# Crystals that contain calcium, calculated formation energies

Set: 17 crystals that contain calcium. Quantities: formation energies. Source: PBEsol calculations in GPAW. The mean atomic mass is not a calculated result. It follows from the formula.

```
crystal	mean atomic mass (u)	formation energy (eV/atom)
Ba2Ca2Cu3HgO8 (P4/mmm)	54.6	-1.74
Ca2Si2As2PBr3 (Cm)	55.7	-0.71
Ca2InAg (Amm2)	75.7	-0.36
SrCaHf2O6 (Pmm2)	58.1	-3.32
Ca2MgF6 (Immm)	24.3	-3.73
CaIrSi3 (I4mm)	63.3	-0.67
CaZn2BiSb (Pmmm)	100.3	-0.03
Ca4As2Se (P-6m2)	55.6	-1.06
RbCaInP2 (P-4m2)	60.5	-0.54
CaZn2Cu3 (Cmmm)	60.2	-0.19
CaSi2 (Pnma)	32.1	-0.32
CaHfAl5Sb5 (Cm)	80.2	-0.17
CaWO4 (I4_1/a)	48.0	-2.69
Ba2CaIrO6 (Fm-3m)	60.3	-2.21
CaPb2Bi2 (P-3m1)	174.5	-0.23
SrCaFe2O4 (P4/mmm)	37.9	-2.02
Ca2ZnAs2 (I4/mmm)	59.1	-0.79
```

- In most cases, where the formation energy is higher, the mean atomic mass is higher.
- The trend fails for CaSi2 against Ba2CaIrO6. Formation energy: −0.32 eV/atom and −2.21 eV/atom. Mean atomic mass: 32.1 u and 60.3 u. The mean atomic mass of CaSi2 is lower despite the higher formation energy.
- Among the 5 crystals that contain oxygen, the mean formation energy is −2.40 eV/atom. Among the others it is −0.73 eV/atom.
- Top of the range in formation energy: CaZn2BiSb, −0.03 eV/atom. Bottom: Ca2MgF6, −3.73 eV/atom.